### Table of Fermi velocity and density of states near the Fermi level for crystals of space group R3m

The table below lists the Fermi velocity and density of states near the Fermi level of 11 crystals of space group R3m, as I calculated them with LDA in GPAW 26.7.0. I had relaxed the crystal structures with PBEsol before these calculations. The column with the mean atomic mass is taken from the formula, not from the calculations.

```
crystal  mean Fermi velocity (×10⁵ m/s)  DOS within 0.2 eV of the Fermi level (states/eV per atom)  mean atomic mass (u)
VSiC2                             2.590                                                      0.532                 25.76
NbSiC2                            3.405                                                      0.464                 36.25
NbCrCN                            2.509                                                      0.604                 42.73
TaSiC2                            3.703                                                      0.394                 58.26
KTiPI                             1.115                                                      0.655                 61.21
KVSe2                             0.923                                                      1.071                 62.00
SiSn2C                            4.140                                                      0.205                 69.38
TiWC                              2.693                                                      0.697                 81.24
YAuSeO                            2.619                                                      0.237                 95.21
HfTaCN                            7.738                                                      0.291                 96.36
WMoC                              5.785                                                      0.495                 97.27
```

I find that a higher Fermi velocity usually goes with a lower density of states near the Fermi level here. One deviation concerns WMoC and YAuSeO: with 5.785 ×10⁵ m/s against 2.619 ×10⁵ m/s, WMoC has the higher Fermi velocity, yet its density of states near the Fermi level, 0.495 states/eV per atom, is higher than the 0.237 states/eV per atom of YAuSeO.

Down the group, each replacement lowers the density of states near the Fermi level: VSiC2 0.532 states/eV per atom, NbSiC2 0.464 states/eV per atom, TaSiC2 0.394 states/eV per atom. No crystal here has a density of states near the Fermi level above that of KVSe2 (1.071 states/eV per atom) or below that of SiSn2C (0.205 states/eV per atom).